Listed here are 11 crystals of space group P-6m2 together with their elastic constant C13, elastic constant C33, elastic constant C44 and Young's modulus, as calculated in MACE at the MACE-MPA-0 level.

```
crystal     C13 (GPa)  C33 (GPa)  C44 (GPa)  Young's modulus (GPa)
TiTa8AlC6      171.65      400.0      91.02                    300
Co3Ni3WMo      158.22      452.7      95.60                    292
TaVN2          125.62      529.7      57.00                    277
Cr3Fe3Ge2       84.87      240.9      43.84                    144
V2SiS2N2        74.67      307.2      50.56                    177
In3Pd8Sb        69.13      192.0      12.29                     62
Ni4Bi3Sb        62.80      143.8      58.29                    117
InCo4Bi         50.36      244.5      16.83                     87
LuY3Zr4Hf8      46.64      127.6      38.27                    100
InAgSb2         46.38       74.9      12.95                     24
Y2Te2S          10.18      120.8       8.94                     42
```

The Young's modulus and the elastic constant C13 tend to go up and down together across the table. Compare In3Pd8Sb and LuY3Zr4Hf8: the elastic constant C13 is higher for In3Pd8Sb (69.13 GPa as opposed to 46.64 GPa), yet the Young's modulus of In3Pd8Sb is lower, at 62 GPa against 100 GPa.

Some of the crystals here exist only on paper, and calculations of this sort cannot show which of them can be made.